## Data on crystals that contain chromium: Young's modulus and Poisson's ratio

Calculations with MACE-MPA-0 in MACE gave the Young's modulus and Poisson's ratio listed here for 15 crystals that contain chromium.

```
crystal,structure,Young's modulus (GPa),Poisson's ratio
Cr2BiSbO6,R3,74.5,0.41
Ba2CrSi2O8,P4bm,89.3,0.32
CrCoSn2,P2/m,130.9,0.28
NbCrN2,P3m1,156.4,0.36
NbCr2N3,Immm,194.4,0.36
HfCr3N4,Cmmm,208.4,0.33
Hf2CrN3,C2/m,230.8,0.31
CrNi6Mo,Pmm2,246.5,0.31
ZrTiCr2N4,P2/m,246.7,0.32
TaCrWAsP2,Cm,263.2,0.26
Cr2MoSi,Ama2,305.8,0.29
HfCr5CN5,P3m1,312.1,0.29
TaNbCrC3,P3m1,423.7,0.27
Ti2CrMo3N6,P-31m,449.1,0.30
CrB2,P6_3/mmc,527.9,0.23
```

Across the table, the Poisson's ratio tends to be lower in crystals whose Young's modulus is higher. ZrTiCr2N4 departs from this pattern relative to CrCoSn2. Its Young's modulus is higher, 246.7 GPa against 130.9 GPa, while its Poisson's ratio is higher, 0.32 against 0.28.